The density and volume per atom in the following table are calculated values. They were obtained with PET-OMAD-S in UPET for 20 crystals that contain tungsten. Unlike the other columns, the mean atomic mass comes straight from the formula and not from the calculations.

```
crystal         structure  mean atomic mass (u)  density (g/cm³)  volume per atom (Å³)
W2Se3O3              Cmmm                 81.57            6.696                20.229
W2GeSn3                Cm                132.74           12.160                18.126
WGeSn                C2/m                125.06           12.178                17.053
TaW2               I4/mmm                182.88           18.642                16.289
W2Mo                 Fmmm                154.54           16.460                15.591
WMo6                 C2/m                108.51           11.707                15.391
ZrHfTi3W3Si8         Pmm2                 74.34            8.074                15.291
Al3W               I4/mmm                 66.20            7.382                14.891
Ru2W          cubic Laves                128.66           14.725                14.509
Ti3WSi4                Pm                 54.97            6.410                14.241
WSiGe                  Pm                 94.85           11.137                14.143
TaWSi4               Cmme                 79.52            9.519                13.872
VWSi2                Pmm2                 72.74            8.789                13.743
Na3W4O12            Im-3m                 52.44            7.181                12.126
WSiC2                 R3m                 58.99            8.519                11.498
TaNbW2O8             Cmm2                 64.13            9.327                11.416
TaW3O8               P2/m                 71.71           10.682                11.147
MgWO4                P2/c                 45.36            6.870                10.964
WMoN2                  Cm                 76.95           12.874                 9.925
VWC2               P4/mmm                 64.70           11.198                 9.595
```

The largest volume per atom in the table belongs to W2Se3O3 and the smallest volume per atom to VWC2. As a tendency, a crystal with a higher mean atomic mass also has a larger volume per atom. One exception is WMoN2, whose mean atomic mass of 76.95 u is higher than the 54.97 u of Ti3WSi4, whilst its volume per atom, 9.925 Å³, is smaller than 14.241 Å³. If you split the table into the 3 crystals that contain germanium and the rest, the mean volume per atom is 16.441 Å³ for the first group and 13.572 Å³ for the second.